### Crystals that contain tin: volume per atom and longitudinal speed of sound

This entry collects 12 crystals that contain tin. For each one, the volume per atom and longitudinal speed of sound were calculated with PET-OMAD-S, and the runs were done in UPET.

| crystal | structure | volume per atom (Å³) | longitudinal speed of sound (km/s) |
|---|---|---|---|
| SiGeSnPb5 | P222 | 35.056 | 2.69 |
| ZnSnSb2 | I-42d | 30.946 | 3.52 |
| WSnTe2Se2 | P-1 | 28.151 | 2.60 |
| Si3GeSn3 | Cm | 25.978 | 4.48 |
| Sn4SbAs3 | Pm-3m | 24.569 | 3.83 |
| Ge7Sn | Pmn2_1 | 24.204 | 4.38 |
| Si7Sn3 | I-4m2 | 23.782 | 5.30 |
| ZnSn2S3 | P-3m1 | 20.706 | 4.33 |
| CuAuSn2 | P-3m1 | 20.276 | 3.47 |
| GeSn4C3 | Amm2 | 18.713 | 5.06 |
| Ti4PdPt3Si2Sn2 | Cmm2 | 17.931 | 5.07 |
| Si9SnC2 | Cm | 16.661 | 6.29 |

Of all entries, Si9SnC2 has the highest longitudinal speed of sound (6.29 km/s) and WSnTe2Se2 has the lowest longitudinal speed of sound (2.60 km/s). Looking down the table, you will see that a smaller volume per atom mostly comes with a higher longitudinal speed of sound, although not in every case.

There are exceptions, Si3GeSn3 among them. Its longitudinal speed of sound (4.48 km/s) is higher than that of CuAuSn2 (3.47 km/s), while its volume per atom (25.978 Å³) is larger than that of CuAuSn2 (20.276 Å³). ZnSnSb2 and CuAuSn2 have nearly the same longitudinal speed of sound (3.52 km/s and 3.47 km/s), but their volumes per atom differ clearly: 30.946 Å³ against 20.276 Å³.